Density of states near the Fermi level, formation energy and band gap of crystals that contain rubidium

This section reports calculated density of states near the Fermi level, formation energy and band gap for 12 crystals that contain rubidium. All values come from PBEsol calculations carried out in VASP 6.6.1.

```
crystal             DOS within 0.2 eV of the Fermi level (states/eV per atom)  formation energy (eV/atom)  band gap (eV)
RbAsTe2 (P4/mbm)                                                        0.695                      −0.216           0.00
Rb2GaAuH6 (Fm-3m)                                                       0.144                      −0.074           0.00
RbKRhF6 (F-43m)                                                         0.800                      −2.227           0.00
RbZr2PCl6 (P4/mmm)                                                      1.221                      −1.048           0.00
RbScNb2O6 (I-42m)                                                       0.597                      −2.606           0.00
RbHf2PCl6 (P4/mmm)                                                      1.094                      −0.961           0.00
Rb3Lu2P3 (R-3m)                                                         0.439                      −0.414           0.00
RbScRu2O6 (I-42m)                                                       0.597                      −1.607           0.00
Rb2OsBr3Cl3 (Fmm2)                                                      0.570                      −1.136           0.00
RbB3C5 (Amm2)                                                           0.183                       0.159           0.00
RbLiAu2 (P4/mmm)                                                        0.208                      −0.199           0.00
Rb3Y2P3 (R-3m)                                                          0.516                      −0.424           0.00
```

The formation energy ranges from −2.606 eV/atom for RbScNb2O6 up to 0.159 eV/atom for RbB3C5. Taken as a whole, the table suggests that a lower formation energy usually accompanies a higher density of states near the Fermi level. One departure from the trend involves RbZr2PCl6 and RbScNb2O6. The density of states near the Fermi level is 1.221 states/eV per atom for RbZr2PCl6 and 0.597 states/eV per atom for RbScNb2O6, whereas the formation energy is −1.048 eV/atom and −2.606 eV/atom respectively, so the formation energy of RbZr2PCl6 is higher despite its higher density of states near the Fermi level.